Poisson's ratio, Young's modulus and bulk modulus of crystals that contain molybdenum

The table gives calculated values of the Poisson's ratio, Young's modulus and bulk modulus for 12 crystals that contain molybdenum. The calculations were done in SevenNet with SevenNet-l3i5.

```
crystal       structure  Poisson's ratio  Young's modulus (GPa)  bulk modulus (GPa)
TiMo6              Fmmm             0.42                  107.3                 239
AgMo            WC type             0.40                   99.0                 173
CrMoSiC             R3m             0.39                  126.4                 195
AlRu2Mo         Heusler             0.38                  175.9                 253
CrMo3C2N2         P-6m2             0.37                  269.8                 357
TiMo2B6            R-3m             0.36                  239.5                 288
TiMoN              P3m1             0.36                  238.3                 276
TiMoC               R3m             0.35                  167.1                 190
WMoN2            Pmc2_1             0.35                  293.1                 332
TaCo4Mo           F-43m             0.32                  248.0                 226
Cr2FeCoMo2B4       P2/m             0.31                  312.2                 278
W2MoC3               Cm             0.30                  456.3                 388
```

TiMo6 has the highest Poisson's ratio in the table (0.42), while the lowest Poisson's ratio belongs to W2MoC3 (0.30). On the whole, the Young's modulus tends to be lower where the Poisson's ratio is higher. CrMo3C2N2 and TiMoC go against this tendency. CrMo3C2N2 has the higher Poisson's ratio of the two (0.37 against 0.35), but its Young's modulus (269.8 GPa) is higher than that of TiMoC (167.1 GPa).